Elastic constant C11 and lattice parameter a of crystals of space group F-43m from calculation

For this numerical experiment the elastic constant C11 and lattice parameter a of 8 crystals of space group F-43m were calculated with LDA, using VASP 6.6.1, and the results are collected in the following table.

\begin{tabular}{lrr}
\hline
crystal & C11 (GPa) & a (Å) \\
\hline
Zn4TeO7 & 175 & 8.49 \\
Zn4SeO7 & 162 & 8.33 \\
Zn4SO7 & 174 & 8.13 \\
CaMgFeH6 & 163 & 6.57 \\
InAgAuPd & 152 & 6.42 \\
Li2PdSb & 100 & 6.24 \\
Li2AlPd & 104 & 5.98 \\
Be5Pd & 372 & 5.90 \\
\hline
\end{tabular}

The elastic constant C11 of Be5Pd, 372 GPa, is the highest in the set, whereas that of Li2PdSb, 100 GPa, is the lowest. No evident connection between the elastic constant C11 and the lattice parameter a can be read from the table. With elastic constant C11 values of 162 GPa and 163 GPa, Zn4SeO7 and CaMgFeH6 are nearly equal in this respect, while their lattice parameter a values, 8.33 Å and 6.57 Å, are clearly apart. In Zn4SO7 174 GPa, Zn4SeO7 162 GPa, Zn4TeO7 175 GPa, where only one element changes from one member of its group to the next, the elastic constant C11 does not vary monotonically.